Calculated transverse speed of sound, elastic constant C13 and Young's modulus of crystals of two elements

For 10 crystals of two elements, the transverse speed of sound, elastic constant C13 and Young's modulus were calculated with MACE-MPA-0, using MACE 0.3.16. The table collects the results.

```
crystal,structure,transverse speed of sound (km/s),C13 (GPa),Young's modulus (GPa)
Ta3Te4,P6_3/m,1.87,50.4,85.01
VS,I4_1md,4.11,94.5,226.38
Ag5Sn,R32,1.41,45.0,51.94
NbN,WC type,4.67,252.7,465.04
Si5Sn3,R3m,2.53,48.3,68.63
Co2Rh,CdI2 type,3.47,122.5,303.88
Ni2Si5,P4/mmm,3.47,94.1,142.32
AgAu,P4/mmm,1.37,92.1,72.81
TiMo2,CdI2 type,2.96,173.8,197.59
V13Ni3,P4/mmm,2.90,165.8,154.87
```

- The highest elastic constant C13 belongs to NbN (252.7 GPa), the lowest elastic constant C13 to Ag5Sn (45.0 GPa).
- As a rule, though not without exceptions, a higher Young's modulus goes with a higher elastic constant C13 in this table.
- Compare VS with V13Ni3: a higher Young's modulus for VS (226.38 GPa against 154.87 GPa) comes with a lower elastic constant C13 (94.5 GPa against 165.8 GPa).